Density and mean nearest-neighbour distance across a set of crystals of space group Fd-3m

Using UPET with PET-MAD-S 1.6, the density and mean nearest-neighbour distance were calculated for 9 crystals of space group Fd-3m, and the results are collected in the table below. The mean atomic mass is included for comparison. It is found from the formula rather than from the calculations.

| crystal | mean atomic mass (u) | density (g/cm³) | mean nearest-neighbour distance (Å) |
|---|---|---|---|
| KAlO2 | 24.5 | 2.6 | 2.1232 |
| MgAl | 25.6 | 2.3 | 2.9843 |
| ZrHfH4 | 45.6 | 8.4 | 2.0504 |
| Lu2Ti2O7 | 50.7 | 7.4 | 2.0074 |
| Ba2Ta2O7 | 68.1 | 7.6 | 2.1172 |
| WN2 | 70.6 | 4.5 | 1.8447 |
| TaNbC2 | 74.5 | 11.0 | 2.2298 |
| Ta2Pb2O7 | 80.8 | 9.6 | 2.0905 |
| WS2 | 82.7 | 7.7 | 2.4244 |

MgAl has the largest mean nearest-neighbour distance in the table (2.9843 Å), while the smallest mean nearest-neighbour distance belongs to WN2 (1.8447 Å). Knowing the mean nearest-neighbour distance of a crystal here does not say much about its density. KAlO2 and Ba2Ta2O7 are almost equal in mean nearest-neighbour distance, at 2.1232 Å and 2.1172 Å, yet they differ clearly in density, which is 2.6 g/cm³ for KAlO2 and 7.6 g/cm³ for Ba2Ta2O7.